## Calculated density of states near the Fermi level and work function of films that contain yttrium

The table below collects the density of states near the Fermi level and work function of 11 films that contain yttrium, all of which were calculated with PBE in CP2K. Structural relaxation had been performed earlier with PBEsol, and the resulting crystal structures were used as they were.

<table>
<tr><th>crystal</th><th>crystal structure</th><th>film</th><th>DOS within 0.2 eV of the Fermi level (states/eV per atom)</th><th>work function (eV)</th></tr>
<tr><td>YRu2Si2(100)</td><td>I4/mmm</td><td>6.2 Å</td><td>0.661</td><td>4.448</td></tr>
<tr><td>YNi2Si2(100)</td><td>I4/mmm</td><td>7.9 Å</td><td>0.646</td><td>4.347</td></tr>
<tr><td>YNiSi3(100)</td><td>Cmmm</td><td>3.9 Å</td><td>0.595</td><td>4.339</td></tr>
<tr><td>YCu2Ge2(100)</td><td>I4/mmm</td><td>6.0 Å</td><td>0.559</td><td>4.145</td></tr>
<tr><td>YCo2Ge2(100)</td><td>I4/mmm</td><td>7.8 Å</td><td>0.836</td><td>4.069</td></tr>
<tr><td>YSc2N3(10-10)</td><td>P-3m1</td><td>5.6 Å</td><td>0.464</td><td>3.724</td></tr>
<tr><td>YVRu2(110)</td><td>P4/mmm</td><td>8.7 Å</td><td>0.924</td><td>3.671</td></tr>
<tr><td>YMg2(10-10)</td><td>P6_3/mmc</td><td>5.2 Å</td><td>1.226</td><td>3.299</td></tr>
<tr><td>NaYBi(100)</td><td>I4/mmm</td><td>9.6 Å</td><td>0.793</td><td>3.268</td></tr>
<tr><td>LaYMn2As2(100)</td><td>–</td><td>8 Å, Y at the surface</td><td>0.876</td><td>3.212</td></tr>
<tr><td>LuY(10-10)</td><td>R-3m</td><td>6.0 Å</td><td>2.363</td><td>2.858</td></tr>
</table>

Broadly speaking, the density of states near the Fermi level falls as the work function rises in this set, so that crystals with a larger work function mostly show a lower density of states near the Fermi level. The comparison between YRu2Si2(100) and YSc2N3(10-10) does not fit this picture. The work function of YRu2Si2(100) is 4.448 eV, larger than the 3.724 eV of YSc2N3(10-10), but the density of states near the Fermi level of YRu2Si2(100) is higher, at 0.661 states/eV per atom compared with 0.464 states/eV per atom. Within this set, YRu2Si2(100) has the largest work function, at 4.448 eV, whereas LuY(10-10) has the smallest work function, at 2.858 eV. The 3 crystals that contain silicon have a mean work function of 4.378 eV, while the remaining ones have a mean of 3.531 eV.